# Computed mean nearest-neighbour distance and density of crystals of space group Pm

Calculations with PBEsol in VASP 6.6.1 gave the mean nearest-neighbour distance and density of 14 crystals of space group Pm, which are listed in the table. The mean atomic mass in the table was not a result of the calculations but followed from the formula.

```
crystal       mean nearest-neighbour distance (Å)  density (g/cm³)  mean atomic mass (u)
Zn2Cd2TeSeS2                                 2.44             5.24                    78
Zn3Cd2HgS6                                   2.38             5.13                    68
Al7GaN8                                      1.89             3.64                    23
Zn4Se3S                                      2.38             5.10                    66
Ni3RuSi4                                     2.30             6.62                    49
Ni2IrRuSi4                                   2.34             8.50                    65
InB5As6                                      2.11             5.46                    52
Ni2Pt2Si3Ge                                  2.37            10.02                    83
Co2PtRuSi4                                   2.30             8.63                    66
NiPd3Pt2Si3                                  2.40            11.48                    95
ScAl4Ga2InP8                                 2.38             3.16                    41
KNbO3                                        2.08             4.66                    36
ZrTa3Si3Ge                                   2.52            10.39                    99
Co2NiPdSi3Ge                                 2.30             7.25                    55
```

The largest mean nearest-neighbour distance in the table belonged to ZrTa3Si3Ge (2.52 Å), the smallest to Al7GaN8 (1.89 Å). A higher mean atomic mass tended to go with a larger mean nearest-neighbour distance in this table. An example that did not follow was Co2PtRuSi4 against ScAl4Ga2InP8. The mean atomic mass was 66 u for Co2PtRuSi4 and 41 u for ScAl4Ga2InP8, yet the mean nearest-neighbour distance of Co2PtRuSi4 (2.30 Å) was smaller than that of ScAl4Ga2InP8 (2.38 Å).